Crystals of space group P6_3/mmc, with formation energy, density and volume per atom

We calculated the formation energy, density and volume per atom of 11 crystals of space group P6_3/mmc with r2SCAN, using the unnamed plane-wave code. The table collects the results. Mean atomic mass comes straight from the formula, not from the calculations.

| crystal | formation energy (eV/atom) | density (g/cm³) | mean atomic mass (u) | volume per atom (Å³) |
|---|---|---|---|---|
| LiScO2 | −3.079 | 2.8 | 21.0 | 12.47 |
| Ti4SiC3 | −0.995 | 4.6 | 31.9 | 11.55 |
| V2AlN | −0.890 | 5.2 | 35.7 | 11.48 |
| Cr2AlN | −0.392 | 5.2 | 36.2 | 11.57 |
| Rb3W2Cl9 | −1.584 | 4.1 | 67.4 | 27.54 |
| Ru3Ge | 0.141 | 11.4 | 94.0 | 13.74 |
| HfCr2 | 0.115 | 10.7 | 94.2 | 14.64 |
| Nb2PbC | −0.389 | 10.2 | 101.3 | 16.55 |
| AlW2N | −0.064 | 13.3 | 102.2 | 12.76 |
| In3Pd | −0.169 | 7.4 | 112.7 | 25.14 |
| Zn3Pt2 | −0.347 | 11.5 | 117.3 | 16.99 |

Crystals with a higher mean atomic mass mostly have a larger volume per atom too. Rb3W2Cl9 and AlW2N are one counterexample. The mean atomic mass of AlW2N (102.2 u) is higher than that of Rb3W2Cl9 (67.4 u), but the volume per atom of AlW2N (12.76 Å³) is smaller than that of Rb3W2Cl9 (27.54 Å³). A further exception is V2AlN compared with LiScO2. By mean atomic mass, V2AlN comes out ahead with 35.7 u against 21.0 u. Its volume per atom is nonetheless smaller, 11.48 Å³ against 12.47 Å³. The volume per atom ranges from 11.48 Å³ for V2AlN up to 27.54 Å³ for Rb3W2Cl9. Of the crystals here, 3 contain aluminium. The volume per atom averages 11.94 Å³ among them and 17.33 Å³ among the rest.